**Band gap and effective electron mass for crystals that contain chlorine**

For 7 crystals that contain chlorine, the band gap and effective electron mass were calculated in PySCF 2.15.1 with PBEsol. The results are tabulated here. All structures had been relaxed with r2SCAN prior to the calculations. The mean atomic mass requires no calculation beyond the formula.

| crystal | structure | mean atomic mass (u) | band gap (eV) | electron mass (mₑ) |
|---|---|---|---|---|
| CsPbBrCl2 | P4/mmm | 98 | 1.457 | 0.193 |
| Ba2TlPCl2 | P-6m2 | 97 | 0.642 | 0.337 |
| PbCl2 | Pnma | 93 | 3.663 | 0.951 |
| AgCl | rock salt | 72 | 0.650 | 0.253 |
| Cs2SnCl6 | Fm-3m | 66 | 2.622 | 0.577 |
| CsGeCl3 | cubic perovskite | 62 | 0.731 | 0.150 |
| K2SnCl6 | Fm-3m | 46 | 2.318 | 0.439 |

For PbCl2 the band gap is 3.663 eV, the largest band gap listed. For Ba2TlPCl2 it is 0.642 eV, the smallest band gap listed. Where the effective electron mass is larger, the band gap is usually larger too. Ba2TlPCl2 has a larger effective electron mass than CsPbBrCl2 (0.337 mₑ against 0.193 mₑ). Its band gap is nevertheless smaller: 0.642 eV against 1.457 eV.